**Formation energy, shear modulus and volume per atom across crystals of space group Pmm2**

Using UPET 0.3.1 and PET-OMat-S, the formation energy, shear modulus and volume per atom were calculated for 16 crystals of space group Pmm2, as listed in the table below.

```json
[
  {"crystal": "CrRu6Mo", "formation energy (eV/atom)": -0.004, "shear modulus (GPa)": 137.63, "volume per atom (Å³)": 13.78},
  {"crystal": "TaCrMo2P4", "formation energy (eV/atom)": -0.654, "shear modulus (GPa)": 121.71, "volume per atom (Å³)": 14.32},
  {"crystal": "Al4NiRhRu2", "formation energy (eV/atom)": -0.798, "shear modulus (GPa)": 107.99, "volume per atom (Å³)": 13.19},
  {"crystal": "MnFeCo6", "formation energy (eV/atom)": 0.036, "shear modulus (GPa)": 96.87, "volume per atom (Å³)": 10.73},
  {"crystal": "Fe2Ni5Pt", "formation energy (eV/atom)": -0.123, "shear modulus (GPa)": 93.09, "volume per atom (Å³)": 11.72},
  {"crystal": "Fe2Co2Ni3Pd", "formation energy (eV/atom)": -0.042, "shear modulus (GPa)": 85.89, "volume per atom (Å³)": 11.61},
  {"crystal": "Zr2Hf4Ni3Pt3Ge6", "formation energy (eV/atom)": -0.850, "shear modulus (GPa)": 67.41, "volume per atom (Å³)": 18.28},
  {"crystal": "HfTaAl4Co6", "formation energy (eV/atom)": -0.484, "shear modulus (GPa)": 66.49, "volume per atom (Å³)": 12.93},
  {"crystal": "ScZrHf2", "formation energy (eV/atom)": -0.003, "shear modulus (GPa)": 53.56, "volume per atom (Å³)": 22.91},
  {"crystal": "Ti5Ta3Si8", "formation energy (eV/atom)": -0.418, "shear modulus (GPa)": 51.66, "volume per atom (Å³)": 15.32},
  {"crystal": "In2Ni3Cu2Ag", "formation energy (eV/atom)": 0.000, "shear modulus (GPa)": 38.90, "volume per atom (Å³)": 14.33},
  {"crystal": "AlInAsP", "formation energy (eV/atom)": -0.374, "shear modulus (GPa)": 34.38, "volume per atom (Å³)": 24.82},
  {"crystal": "Li2Mg2BiAs", "formation energy (eV/atom)": -0.498, "shear modulus (GPa)": 25.55, "volume per atom (Å³)": 20.45},
  {"crystal": "GaInSbAs", "formation energy (eV/atom)": -0.168, "shear modulus (GPa)": 25.28, "volume per atom (Å³)": 29.86},
  {"crystal": "GaIn3Bi3As", "formation energy (eV/atom)": 0.000, "shear modulus (GPa)": 16.69, "volume per atom (Å³)": 35.81},
  {"crystal": "CuAuSb", "formation energy (eV/atom)": 0.022, "shear modulus (GPa)": 15.10, "volume per atom (Å³)": 19.05}
]
```

The volume per atom ranges from 10.73 Å³ for MnFeCo6 up to 35.81 Å³ for GaIn3Bi3As. The shear modulus mostly falls as the volume per atom rises. It does not hold for CrRu6Mo and Fe2Co2Ni3Pd. Here the crystal with the larger volume per atom, CrRu6Mo (13.78 Å³ against 11.61 Å³), is also the one whose shear modulus is higher (137.63 GPa against 85.89 GPa). TaCrMo2P4 and In2Ni3Cu2Ag have nearly the same volume per atom (14.32 Å³ and 14.33 Å³) but clearly different shear moduli (121.71 GPa and 38.90 GPa). The 4 crystals that contain arsenic have a mean volume per atom of 27.73 Å³, the others one of 14.85 Å³.